# Films with (11-20) faces that contain oxygen: density of states near the Fermi level, surface energy and work function

Below are density of states near the Fermi level, surface energy and work function for 15 films with (11-20) faces that contain oxygen. These are calculated values, obtained with PBEsol in Quantum ESPRESSO 7.5.

```
crystal         crystal structure   film  DOS within 0.2 eV of the Fermi level (states/eV per atom)  surface energy (J/m²)  work function (eV)
LaCuO3(11-20)                R-3c  8.2 Å                                                       0.44                    1.0               6.087
LiOsO3(11-20)                 R3c  5.0 Å                                                       0.55                    1.4               5.177
ZnCoSO(11-20)                P3m1  5.2 Å                                                       0.54                    0.2               4.916
CoNiO2(11-20)                R-3m  8.3 Å                                                       0.67                    1.5               4.546
AlInCO(11-20)                P3m1  8.5 Å                                                       0.15                    1.2               4.404
LiFeO2(11-20)                R-3m  8.4 Å                                                       0.51                    1.3               4.290
V2CO(11-20)                  R-3m  5.9 Å                                                       0.69                    2.6               3.932
TiAlO3(11-20)                 R3c  5.0 Å                                                       0.29                    1.4               3.666
Ti2CO(11-20)                 R-3m  4.5 Å                                                       0.47                    3.0               3.449
HfTa2O6(11-20)              P-3m1  3.6 Å                                                       0.19                    0.7               3.358
TiCuO2(11-20)                R-3m  5.8 Å                                                       0.63                    1.2               3.354
LiVO2(11-20)                 R-3m  6.9 Å                                                       0.53                    1.6               3.286
NaMoSO(11-20)                 R3m  6.1 Å                                                       0.24                    0.4               3.100
NaMoO2(11-20)                R-3m  7.1 Å                                                       0.24                    1.3               2.478
BaHfO2(11-20)                 R3m  3.7 Å                                                       0.53                    0.2               2.292
```

The work function ranges from 2.292 eV for BaHfO2(11-20) to 6.087 eV for LaCuO3(11-20). Knowing the density of states near the Fermi level of a crystal here says little about its work function. Compare ZnCoSO(11-20) (density of states near the Fermi level 0.54 states/eV per atom, work function 4.916 eV) with BaHfO2(11-20) (density of states near the Fermi level 0.53 states/eV per atom, work function 2.292 eV). The densities of states near the Fermi level are close, the work functions clearly differ.